Computed values for crystals of space group Pm: densities

I calculated the densities of 9 crystals of space group Pm with PBE, using the unnamed code, and put the results in the table below. The mean atomic mass column comes straight from the chemical formula, not from the calculations.

```
crystal         density (g/cm³)  mean atomic mass (u)
Zr4Pd3PtSi2Ge2              8.8                 90.06
Ge3SnTe2S2                  5.2                 81.99
Zn8TeSe3S4                  4.7                 63.49
ZnHg5S6                     6.8                105.06
Pd7IrSi6Ge2                 8.5                 78.18
Cd3Ni2AgPtSn3               9.3                111.37
Hf2Ta3CrSb2                13.1                149.42
TaNbC                      11.2                 95.29
Si8GeC7                     3.4                 23.84
```

In general, the density and the mean atomic mass go up together here. Where the density is higher, the mean atomic mass tends to be higher too. One case that doesn't fit is Zr4Pd3PtSi2Ge2 compared with ZnHg5S6. The density of Zr4Pd3PtSi2Ge2 is 8.8 g/cm³ and that of ZnHg5S6 is 6.8 g/cm³, but the mean atomic mass of Zr4Pd3PtSi2Ge2 (90.06 u) is lower than the 105.06 u of ZnHg5S6.

ZnHg5S6 has heavier atoms than Zr4Pd3PtSi2Ge2, yet it is less dense. The reason is that each atom in ZnHg5S6 occupies 25.6 Å³, while in Zr4Pd3PtSi2Ge2 it occupies 17.0 Å³. I get the highest density for Hf2Ta3CrSb2, 13.1 g/cm³, and the lowest density for Si8GeC7, 3.4 g/cm³. Because PBE usually overestimates volumes slightly, the densities here are likely a little low.